**Crystals of space group Cc compared by Debye temperature and bulk modulus**

This table brings together 13 crystals of space group Cc and their Debye temperature and bulk modulus. The numbers come from PBEsol calculations run in the unnamed plane-wave code.

| crystal | elastic Debye temperature (K) | bulk modulus (GPa) |
|---|---|---|
| HfGe2N4 | 503 | 155.9 |
| ZrSiN2O | 493 | 129.6 |
| Ge2SnN4 | 480 | 137.5 |
| HfSiN2O | 414 | 138.9 |
| Ga2InAsP2 | 345 | 73.0 |
| ZnSnAsP | 309 | 66.8 |
| CuGe2As3 | 301 | 71.8 |
| GaCuTeS | 284 | 69.3 |
| In3AsP2 | 273 | 63.0 |
| CdSnAsP | 250 | 59.1 |
| MgAg2SnTe3S | 167 | 42.4 |
| Ag2HgSnTe3S | 155 | 46.6 |
| Ca2MgSe3 | 151 | 37.5 |

The bulk modulus and the Debye temperature mostly go up together in this table: a higher bulk modulus usually comes with a higher Debye temperature. Not every crystal fits, though. HfSiN2O has a higher bulk modulus than ZrSiN2O (138.9 GPa against 129.6 GPa), yet a lower Debye temperature (414 K against 493 K). Looking down the bulk modulus column, the largest value belongs to HfGe2N4 (155.9 GPa) and the smallest to Ca2MgSe3 (37.5 GPa).

Keep in mind that these calculations say nothing about whether every crystal here can be made, and some are known only on paper.